Crystals of three elements, with bulk modulus and estimated Vickers hardness

Here are 7 crystals of three elements. The bulk modulus and estimated Vickers hardness in each row come from vdW-DF-C09 calculations run in SIESTA.

```
crystal  structure  bulk modulus (GPa)  estimated Vickers hardness (GPa)
GaBP2          R3m                 109                             11.77
GaBP2         P3m1                 106                             11.72
Al2PN          R3m                 111                              8.31
Si2GeSn      P-4m2                  67                              6.55
GaAlAs2        R3m                  70                              6.04
In2PN        P-4m2                  85                              4.95
GaAlSb2        R3m                  53                              4.43
```

The bulk modulus ranges from 53 GPa for GaAlSb2 up to 111 GPa for Al2PN. Crystals with a higher estimated Vickers hardness mostly have a higher bulk modulus too. Si2GeSn and In2PN go against this. Si2GeSn has the higher estimated Vickers hardness, 6.55 GPa to 4.95 GPa, while its bulk modulus of 67 GPa is lower than the 85 GPa of In2PN.